**Formation energy and Fermi velocity across crystals of space group P4/mmm that contain tellurium**

The table lists the formation energy and Fermi velocity of 9 crystals of space group P4/mmm that contain tellurium, calculated with PBEsol in Quantum ESPRESSO 7.5. Unlike the other columns, the mean atomic mass is taken from the formula.

| crystal | formation energy (eV/atom) | mean Fermi velocity (×10⁵ m/s) | mean atomic mass (u) |
|---|---|---|---|
| ZnPtTeSe | -0.200 | 9.540 | 116.76 |
| HgGeTeSe | -0.080 | 6.318 | 119.95 |
| MgHgTeSe | -0.518 | 7.666 | 107.87 |
| CuPtTe2 | -0.038 | 8.456 | 128.46 |
| ZnCdTe2 | -0.172 | 5.478 | 108.25 |
| ZnGeTe2 | -0.128 | 6.331 | 98.30 |
| GaTlTe2 | -0.026 | 5.052 | 132.33 |
| NbTeF2 | -1.789 | 4.651 | 64.63 |
| ScTlTe2 | -0.449 | 3.771 | 126.13 |

A higher mean atomic mass tends to go with a higher formation energy. Not all crystals follow this. ScTlTe2 has a higher mean atomic mass than ZnGeTe2 (126.13 u against 98.30 u) but a lower formation energy (-0.449 eV/atom against -0.128 eV/atom). The highest formation energy belongs to GaTlTe2 at -0.026 eV/atom, the lowest formation energy to NbTeF2 at -1.789 eV/atom.